Calculated values of the mean nearest-neighbour distance and surface energy are presented for 11 films with (100) faces. The calculations were carried out with the chgnet package at the CHGNet 0.3.0 level.

```
crystal,crystal structure,film,mean nearest-neighbour distance (Å),surface energy (J/m²)
CaMnSn(100),P4/nmm,11.1 Å,2.885,0.6
Sr2CdPt2(100),Immm,6.8 Å,2.845,0.6
SrCu2Sb2(100),P4/nmm,9.0 Å,2.710,0.3
VPd3(100),I4/mmm,5.7 Å,2.669,1.1
NiPt(100),C2/m,13.1 Å,2.568,1.2
NdRh2Si2(100),I4/mmm,6.0 Å,2.544,1.0
PtGe2(100),Pnnm,5.8 Å,2.458,0.9
MnFe6(100),C2/m,10.1 Å,2.398,1.6
GaInP2(100),Pmn2_1,6.0 Å,2.391,0.3
NbCrN(100),P4/nmm,7.5 Å,2.049,1.6
SiO2(100),P4_12_12,5.0 Å,1.638,0.5
```

Comparison of the surface energy with the mean nearest-neighbour distance reveals no consistent trend across these crystals.